Memo on electron affinity, band gap and ionisation energy of films with (10-10) faces

I ran PBE calculations in the unnamed plane-wave code for 9 films with (10-10) faces and collected their electron affinity, band gap and ionisation energy in the table below.

| crystal | crystal structure | film | electron affinity (eV) | band gap (eV) | ionisation energy (eV) |
|---|---|---|---|---|---|
| SiC(10-10) | wurtzite | 16.1 Å, H-capped | 2.4 | 2.550 | 4.9 |
| ZnS(10-10) | P6_3mc | 6.7 Å | 3.8 | 2.142 | 5.9 |
| SiGe(10-10) | R-3m | 5.7 Å, H-capped | 3.3 | 1.597 | 4.9 |
| GaP(10-10) | wurtzite | 6.7 Å | 3.8 | 1.565 | 5.3 |
| MgZn3Cd2O6(10-10) | – | 10 Å, Cd at the surface | 4.6 | 1.125 | 5.8 |
| GaCuO2(10-10) | P6_3/mmc | 7.9 Å | 4.5 | 0.515 | 5.0 |
| In6SbAs2P3(10-10) | P31m | 19.5 Å | 4.4 | 0.407 | 4.8 |
| AlInCu2O4(10-10) | P-3m1 | 10.8 Å | 4.5 | 0.384 | 4.9 |
| CoF3(10-10) | R-3c | 5.9 Å | 7.6 | 0.328 | 7.9 |

No crystal in the table exceeds SiC(10-10) in band gap (2.550 eV), and none falls below CoF3(10-10) (0.328 eV). The data show an inverse link between band gap and electron affinity, although some crystals may not follow it. Not every crystal fits. Compared with In6SbAs2P3(10-10), MgZn3Cd2O6(10-10) has a larger band gap (1.125 eV versus 0.407 eV) but a larger electron affinity (4.6 eV versus 4.4 eV). Mean band gap: 0.675 eV for the 3 crystals that contain oxygen, 1.431 eV for the others.